We calculated the density of states near the Fermi level and Fermi velocity of 11 elemental crystals with WC in FLEUR and list the results below. Geometries come from a separate, earlier relaxation with PBEsol.

| crystal | structure | DOS within 0.2 eV of the Fermi level (states/eV per atom) | mean Fermi velocity (×10⁵ m/s) |
|---|---|---|---|
| Ni | hcp | 1.975 | 2.00 |
| La | P6_3/mmc | 1.548 | 2.98 |
| Co | P6_3/mmc | 0.901 | 3.22 |
| La | hcp | 1.859 | 3.35 |
| Os | hcp | 0.574 | 7.99 |
| Cu | hcp | 0.328 | 9.54 |
| Mg | hcp | 0.375 | 10.36 |
| Tl | fcc | 0.568 | 11.03 |
| In | I4_1/amd | 0.534 | 13.07 |
| Sb | I4_1/amd | 0.532 | 13.71 |
| Al | hcp | 0.410 | 15.07 |

Crystals with a higher density of states near the Fermi level tend to have a lower Fermi velocity. One departure from this trend concerns In and Cu. Although the density of states near the Fermi level of In is higher (0.534 states/eV per atom versus 0.328 states/eV per atom), its Fermi velocity is higher (13.07 ×10⁵ m/s versus 9.54 ×10⁵ m/s). Among these crystals, the density of states near the Fermi level is highest for Ni (1.975 states/eV per atom) and lowest for Cu (0.328 states/eV per atom).